Computed maximum atomic spin moment, defect formation energy and maximum gap near the Fermi level for point defects in crystals that contain nickel

Table 1 lists the maximum atomic spin moment, defect formation energy and maximum gap near the Fermi level of 6 point defects in crystals that contain nickel. I calculated all values with r2SCAN+rVV10 in the unnamed code.

| crystal | crystal structure | defect | max. spin moment of an atom (μB) | defect formation energy (eV) | max. gap near the Fermi level (eV) |
|---|---|---|---|---|---|
| ScNiSb | half-Heusler | Sb vacancy, cell of 47 atoms | 0.05 | 5.5 | 0.21 |
| NiO2 | P-3m1 | Ni vacancy, cell of 26 atoms | 0.56 | 7.5 | 0.28 |
| MnNiHO3 | Cmc2_1 | Ni vacancy, cell of 23 atoms | 3.27 | 2.6 | 0.71 |
| NiWO4 | P2/c | Ni vacancy, cell of 23 atoms | 1.43 | 4.9 | 1.27 |
| KNiF3 | cubic perovskite | Ni vacancy, cell of 39 atoms | 1.68 | 4.7 | 1.77 |
| Mg6NiO8 | Fm-3m | Mg interstitial, cell of 31 atoms | 0.91 | −4.7 | 2.25 |

Crystals with a larger maximum gap near the Fermi level tend to have a lower defect formation energy, although the trend is not strict. The trend breaks down for the Ni vacancy in NiO2 relative to the Sb vacancy in ScNiSb. Its maximum gap near the Fermi level is larger, at 0.28 eV against 0.21 eV, but its defect formation energy is higher, at 7.5 eV against 5.5 eV. The defect formation energy ranges from −4.7 eV for the Mg interstitial in Mg6NiO8 to 7.5 eV for the Ni vacancy in NiO2.

I considered neutral defects only, with energies given relative to the pure elements as the reservoirs for added or removed atoms.